Crystals of three elements compared by effective electron mass, effective hole mass and minimum direct gap

For 7 crystals of three elements, the effective electron mass, effective hole mass and minimum direct gap listed here come from calculations with v2-sregTM, carried out in VASP 6.6.1. The geometry of each crystal came from an earlier relaxation with r2SCAN, a method other than the one used for the values here.

| crystal | structure | electron mass (mₑ) | hole mass (mₑ) | minimum direct gap (eV) |
|---|---|---|---|---|
| Zn2TeSe | P3m1 | 0.126 | 0.274 | 0.85 |
| Al5SbAs4 | Imm2 | 0.330 | 0.356 | 1.06 |
| HfSnO3 | R3m | 0.387 | 0.884 | 2.78 |
| HfGeO3 | R3m | 0.627 | 1.444 | 3.72 |
| HfPdGe | half-Heusler | 0.628 | 0.440 | 1.53 |
| ZrPdGe | half-Heusler | 0.673 | 0.514 | 1.25 |
| Nb2MoO8 | Cmm2 | 1.484 | 2.291 | 1.84 |

Of all the crystals listed, HfGeO3 has the largest minimum direct gap, namely 3.72 eV, and Zn2TeSe the smallest, namely 0.85 eV. Broadly speaking, a larger minimum direct gap goes hand in hand with a larger effective hole mass in this table.

HfSnO3 and Nb2MoO8 go against the tendency: HfSnO3 has the larger minimum direct gap of the two (2.78 eV against 1.84 eV), while its effective hole mass is smaller (0.884 mₑ against 2.291 mₑ). Averaged over the 3 crystals that contain oxygen, the minimum direct gap comes to 2.78 eV. The remaining crystals average 1.17 eV.